Below are 9 crystals with the hcp structure. For each one the table gives the mean nearest-neighbour distance and lattice parameter c, as calculated with PET-MAD-S 1.6 in UPET 0.3.1.

| crystal | mean nearest-neighbour distance (Å) | c (Å) |
|---|---|---|
| V | 2.58 | 4.734 |
| Os | 2.68 | 4.328 |
| Mo | 2.73 | 4.961 |
| Pt | 2.75 | 4.752 |
| Au | 2.90 | 4.897 |
| Cd | 2.94 | 5.931 |
| Sc | 3.27 | 5.315 |
| Sn | 3.34 | 5.589 |
| Tl | 3.49 | 5.698 |

A larger mean nearest-neighbour distance mostly comes with a larger lattice parameter c in this table, though not in every case. Counterexample: Sn, mean nearest-neighbour distance 3.34 Å, lattice parameter c 5.589 Å, against Cd, mean nearest-neighbour distance 2.94 Å, lattice parameter c 5.931 Å. The mean nearest-neighbour distance is larger for Sn, the lattice parameter c smaller. The table spans mean nearest-neighbour distance values from 2.58 Å for V up to 3.49 Å for Tl.